### Sheets that contain titanium compared by density of states near the Fermi level and mean nearest-neighbour distance

Below are the density of states near the Fermi level and mean nearest-neighbour distance of 15 sheets that contain titanium. Each value was computed with PBE+D3(BJ) in VASP.

```
crystal                      form  DOS within 0.2 eV of the Fermi level (states/eV per atom)  mean nearest-neighbour distance (Å)
TiSn2Se2S4           single layer                                                      0.163                                2.535
TiS2                     5 layers                                                      0.170                                2.410
TiSnSe3S                 3 layers                                                      0.236                                2.542
TiSn2Se6                 2 layers                                                      0.246                                2.604
TiSeS                    5 layers                                                      0.250                                2.452
TiSe2        parallel, Se over Se                                                      0.290                                2.544
TiMo3Te8             single layer                                                      0.431                                2.731
ZrTiPTe2             single layer                                                      0.483                                2.644
TiTe2        parallel, Te over Te                                                      0.491                                2.755
TiClO                    2 layers                                                      0.528                                2.133
TiPd2Te4Se2              2 layers                                                      0.541                                2.652
TiVTe2Se2                2 layers                                                      0.543                                2.572
TiVS4                single layer                                                      0.561                                2.365
TiMoSe4                  4 layers                                                      0.569                                2.530
TiTaTe2S2            single layer                                                      0.597                                2.551
```

No crystal in the table exceeds the mean nearest-neighbour distance of TiTe2, which is 2.755 Å, and none falls below that of TiClO, which is 2.133 Å. Here the mean nearest-neighbour distance and the density of states near the Fermi level do not vary together in any recognizable way.